This section reports calculated gap between filled and empty levels and maximum atomic spin moment for 7 point defects in crystals that contain tellurium. All values were obtained with HISS as implemented in the unnamed plane-wave code. All calculations were performed on structures that had been relaxed beforehand with r2SCAN.

<table>
<tr><th>crystal</th><th>crystal structure</th><th>defect</th><th>gap between filled and empty levels (eV)</th><th>max. spin moment of an atom (μB)</th></tr>
<tr><td>CoMoTeO6</td><td>–</td><td>Co vacancy, sheet, cell of 35 atoms</td><td>2.20</td><td>3.2</td></tr>
<tr><td>YSiTe3</td><td>–</td><td>Si-on-Te antisite, sheet, cell of 40 atoms</td><td>1.71</td><td>0.6</td></tr>
<tr><td>Ga2Ag2Te3S</td><td>C2</td><td>P-doped, cell of 32 atoms</td><td>0.68</td><td>0.4</td></tr>
<tr><td>HgTe</td><td>P3_221</td><td>V-doped, cell of 24 atoms</td><td>1.29</td><td>2.8</td></tr>
<tr><td>Ag6TeO6</td><td>R-3</td><td>Ag vacancy, cell of 25 atoms</td><td>0.00</td><td>0.1</td></tr>
<tr><td>MgAg2GeTe4</td><td>I-42m</td><td>Mg-on-Ge antisite, cell of 32 atoms</td><td>0.00</td><td>0.2</td></tr>
<tr><td>Mg3Cd3Te2S4</td><td>Pm</td><td>Mg vacancy (site 1 of 3), cell of 23 atoms</td><td>0.00</td><td>0.5</td></tr>
</table>

There is a general tendency for the maximum atomic spin moment to be larger in crystals with a larger gap between filled and empty levels. One departure from the trend concerns the Si-on-Te antisite in YSiTe3 and V-doped HgTe. With a gap between filled and empty levels of 1.71 eV, the Si-on-Te antisite in YSiTe3 lies above V-doped HgTe at 1.29 eV, but its maximum atomic spin moment, 0.6 μB, is smaller than that of V-doped HgTe, 2.8 μB. Dividing the table into the 3 crystals that contain silver and the remainder gives mean gaps between filled and empty levels of 0.23 eV and 1.30 eV, respectively.